We calculated the mean nearest-neighbour distances of 6 crystals of space group I4/mmm at the PBE level with VASP 6.6.1. The values are listed in the table below. The mean atomic mass is fixed by the chemical formula and is therefore not a result of the calculations.

| crystal | mean nearest-neighbour distance (Å) | mean atomic mass (u) |
|---|---|---|
| Ge5Te4S | 2.8485 | 91 |
| Na5Sr2As3 | 3.1490 | 51 |
| Ni3Pd | 2.5750 | 71 |
| CaLiZr2Pt12 | 2.8152 | 161 |
| TlCu2Te2 | 2.8344 | 117 |
| AlGa3 | 2.9445 | 59 |

The mean nearest-neighbour distance and the mean atomic mass are inversely correlated in this set: a larger mean nearest-neighbour distance is mostly accompanied by a lower mean atomic mass. A comparison of TlCu2Te2 and Ni3Pd runs against this tendency. TlCu2Te2 has the larger mean nearest-neighbour distance of the two (2.8344 Å against 2.5750 Å), while its mean atomic mass (117 u) is higher than that of Ni3Pd (71 u). Across the table, the mean nearest-neighbour distance is largest for Na5Sr2As3 (3.1490 Å) and smallest for Ni3Pd (2.5750 Å).